For 11 crystals that contain niobium, formation energy, density of states near the Fermi level and volume per atom were calculated with vdW-DF-cx in SIESTA and are given in the table.

```
crystal    structure  formation energy (eV/atom)  DOS within 0.2 eV of the Fermi level (states/eV per atom)  volume per atom (Å³)
NbMoSe4           Cm                     -0.7754                                                      0.596                  21.0
NaLiNbS2        P3m1                     -1.0447                                                      0.450                  19.6
TaNbW2          Pmmm                     -0.0656                                                      0.687                  16.6
NbPtIrMo5       Pmm2                     -0.1505                                                      1.187                  15.6
TaNbWP3           Cm                     -0.8365                                                      0.363                  15.3
NbWSi4          Amm2                     -0.2076                                                      0.586                  14.4
NbO2          rutile                     -2.7319                                                      0.504                  11.8
Zr2NbN3         Immm                     -1.9488                                                      0.357                  11.5
TaNbC2          R-3m                     -0.7235                                                      0.336                  11.1
Ti2NbN3         Immm                     -1.9563                                                      0.422                   9.9
NbCr2N3         Immm                     -1.0167                                                      0.330                   9.4
```

At the top of the range in density of states near the Fermi level stood NbPtIrMo5 with 1.187 states/eV per atom, and at the bottom NbCr2N3 with 0.330 states/eV per atom. A tendency showed between density of states near the Fermi level and volume per atom: the two mostly rose together. NbPtIrMo5 and NbMoSe4 did not fit the tendency. NbPtIrMo5 had the higher density of states near the Fermi level, 1.187 states/eV per atom against 0.596 states/eV per atom, and still the smaller volume per atom, 15.6 Å³ against 21.0 Å³.

It remains open from these calculations whether all the crystals can be made. Several are only hypothetical.